### Band gaps of crystals that contain magnesium from calculation

The band gaps in this table belong to 15 crystals that contain magnesium and result from calculations with G0W0@PBE in ABINIT 10.8.3. A separate PBEsol relaxation fixed the crystal structures before this step. The mean atomic mass is not a result of the calculations. It follows directly from the formula.

| crystal | structure | band gap (eV) | mean atomic mass (u) |
|---|---|---|---|
| MgHg2S3 | P3m1 | 0.8 | 86.94 |
| MgSe | zinc blende | 4.1 | 51.64 |
| MgTe | wurtzite | 3.7 | 75.95 |
| MgS | rock salt | 4.3 | 28.18 |
| MgCl2 | P6_3/mmc | 6.4 | 31.74 |
| MgI2 | P6_3/mmc | 2.8 | 92.70 |
| MgO2 | R-3m | 5.3 | 18.77 |
| MgZn2S3 | P3m1 | 3.6 | 41.87 |
| KMgF3 | cubic perovskite | 11.4 | 24.08 |
| BaMg2Bi2 | P-3m1 | 1.2 | 120.78 |
| MgZnSeS | P3m1 | 3.0 | 50.18 |
| MgCd2S3 | P3m1 | 2.7 | 57.55 |
| MgBe2N2 | P-3m1 | 5.7 | 14.07 |
| MgGeN2 | P3m1 | 1.0 | 31.24 |
| Mg2SO | P4/mmm | 4.7 | 24.17 |

Of all entries, KMgF3 shows the largest band gap (11.4 eV) and MgHg2S3 the smallest (0.8 eV). The mean atomic mass and the band gap mostly move in opposite directions: where the mean atomic mass is higher, the band gap is usually smaller. MgTe and MgGeN2 go against the tendency. The mean atomic mass of MgTe is higher (75.95 u, compared with 31.24 u), and still its band gap is larger: 3.7 eV compared with 1.0 eV.